Results for crystals of space group I-4m2 that contain sulfur: minimum direct gaps

This table gives calculated values, not measured ones: the minimum direct gaps of 11 crystals of space group I-4m2 that contain sulfur, obtained with HSE06@PBE in GPAW. The crystal structures come from a prior relaxation with PBEsol. Unlike the other columns, the mean atomic mass requires no calculation beyond the formula.

| crystal | minimum direct gap (eV) | mean atomic mass (u) |
|---|---|---|
| LiZnAgS2 | 1.889 | 48.9 |
| LiZnInS2 | 2.116 | 50.3 |
| Mg3SeS2 | 3.960 | 36.0 |
| Cd3Te2S | 1.305 | 104.1 |
| Zn2CdSeS2 | 2.373 | 64.4 |
| Cd2PbS3 | 1.948 | 88.0 |
| MgHg2S3 | 1.456 | 86.9 |
| Zn3Te2S | 1.968 | 80.6 |
| Mg3Te2S | 2.906 | 60.0 |
| MgZn2SeS2 | 3.105 | 49.7 |
| Mg3Se2S | 3.739 | 43.8 |

Crystals with a larger minimum direct gap mostly have a lower mean atomic mass. Zn2CdSeS2 departs from this tendency: its minimum direct gap is larger than that of LiZnAgS2 (2.373 eV against 1.889 eV), yet its mean atomic mass is higher (64.4 u against 48.9 u).